## Computed distance to the site's neighbours, change in volume per atom and density of states near the Fermi level of antimony-doped crystals

This table covers 8 antimony-doped crystals. The columns give distance to the site's neighbours, change in volume per atom and density of states near the Fermi level, calculated with HISS using the unnamed code.

\begin{tabular}{lrrrrr}
\hline
crystal & crystal structure & defect & mean distance to neighbours (Å) & change in volume (\%) & DOS within 0.4 eV of the Fermi level (states/eV per atom) \\
\hline
MoP2 & Cmc2\_1 & Sb-doped, cell of 36 atoms & 2.37 & 1.923 & 0.1 \\
Ba2Nb5O9 & P4/mmm & Sb-doped, cell of 32 atoms & 2.28 & 3.880 & 0.1 \\
TiSi & Pnma & Sb-doped, cell of 32 atoms & 2.75 & 2.886 & 0.3 \\
YSi2 & I4\_1/amd & Sb-doped, cell of 54 atoms & 2.65 & 2.096 & 0.3 \\
Ti5Si3 & P6\_3/mcm & Sb-doped, cell of 48 atoms & 2.78 & 1.179 & 0.4 \\
Co3Si & P6\_3/mmc & Sb-doped, cell of 24 atoms & 2.49 & 3.486 & 0.4 \\
NbS & NiAs type & Sb-doped, cell of 48 atoms & 2.62 & 1.839 & 0.5 \\
Nb3Sn & Pm-3n & Sb-doped, cell of 32 atoms & 2.93 & -0.120 & 0.9 \\
\hline
\end{tabular}

Where the change in volume per atom is larger, the distance to the site's neighbours is usually smaller. One exception involves Sb-doped TiSi and Sb-doped MoP2. Of the two, Sb-doped TiSi has the larger change in volume per atom, 2.886 % to 1.923 %. Its distance to the site's neighbours, at 2.75 Å, is larger than the 2.37 Å of Sb-doped MoP2. Sb-doped Ba2Nb5O9 has the largest change in volume per atom in the table, at 3.880 %. Sb-doped Nb3Sn has the smallest, at −0.120 %.